**Crystals of space group C2/m: bulk modulus and Poisson's ratio**

The values in this table are calculated bulk modulus and Poisson's ratio for 6 crystals of space group C2/m, obtained with PET-OMat-S+D3(BJ) as implemented in UPET.

```
crystal	bulk modulus (GPa)	Poisson's ratio
InAgCl4	18.2	0.30
SbAsS3	24.6	0.29
InTe	31.9	0.31
HfSnSeS3	38.8	0.26
ZrPtS4	42.7	0.25
HfPtS4	46.7	0.25
```

The bulk modulus and the Poisson's ratio tend to move in opposite directions: a higher bulk modulus usually goes with a lower Poisson's ratio. Compare InTe and InAgCl4: the bulk modulus is 31.9 GPa for InTe and 18.2 GPa for InAgCl4, while the Poisson's ratio is 0.31 and 0.30. So the crystal with the higher bulk modulus here has the higher Poisson's ratio.